For 13 crystals of space group R3m, the densities of states near the Fermi level were calculated at the LDA level using SIESTA. The results are collected in the following table. All structures had been relaxed with PBEsol before these calculations were made. The mean atomic mass follows from the formula alone and is not computed.

| crystal | mean atomic mass (u) | DOS within 0.2 eV of the Fermi level (states/eV per atom) |
|---|---|---|
| PdPtTe2 | 139 | 0.496 |
| Co3PtRh | 95 | 1.355 |
| Ga2SbAs | 84 | 0.032 |
| HfSnNO | 82 | 0.123 |
| Hf3TiC3N | 79 | 0.194 |
| ZrHfCN | 74 | 0.239 |
| ZrVWC2 | 70 | 0.334 |
| NbInSi2 | 66 | 0.437 |
| KTiSe2 | 61 | 0.573 |
| VAlGe2 | 56 | 0.718 |
| ZnCuO2 | 40 | 0.646 |
| VSiC2 | 26 | 0.522 |
| Si4GeC5 | 25 | 0.186 |

The density of states near the Fermi level is highest for Co3PtRh and lowest for Ga2SbAs, at 1.355 states/eV per atom and 0.032 states/eV per atom respectively. No clear trend connects the mean atomic mass with the density of states near the Fermi level for these crystals. Of the crystals in the table, 3 contain hafnium. Their mean density of states near the Fermi level is 0.185 states/eV per atom, against 0.530 states/eV per atom for the others.